**Calculated band gap and volume per atom of crystals of space group P-43m**

The following 12 crystals of space group P-43m are shown with band gap and volume per atom. The calculations used optB88-vdW and were run in CP2K. The mean atomic mass needs no calculation. The formula alone fixes it.

| crystal | band gap (eV) | volume per atom (Å³) | mean atomic mass (u) |
|---|---|---|---|
| Ga4Bi3Sb | 0.000 | 33.12 | 128 |
| Cd4TeSe3 | 0.314 | 31.57 | 102 |
| In4As3P | 0.000 | 29.17 | 89 |
| GaIn3As4 | 0.000 | 28.48 | 89 |
| SiGe4Sn3 | 0.000 | 28.36 | 84 |
| Ga4As3P | 0.225 | 23.26 | 67 |
| Zn4TeS3 | 1.104 | 22.50 | 61 |
| SiSn3C4 | 1.847 | 14.87 | 54 |
| Ga4P3N | 0.000 | 18.50 | 48 |
| Al4As3P | 1.613 | 22.81 | 45 |
| Si7C | 0.000 | 17.50 | 26 |
| CuBC4N4 | 3.325 | 15.90 | 18 |

Most pairs of crystals follow one pattern. The one with the higher mean atomic mass also has the larger volume per atom. Compare SiSn3C4 and Al4As3P. The mean atomic mass is higher for SiSn3C4 (54 u) than for Al4As3P (45 u). The volume per atom is smaller for SiSn3C4 (14.87 Å³) than for Al4As3P (22.81 Å³).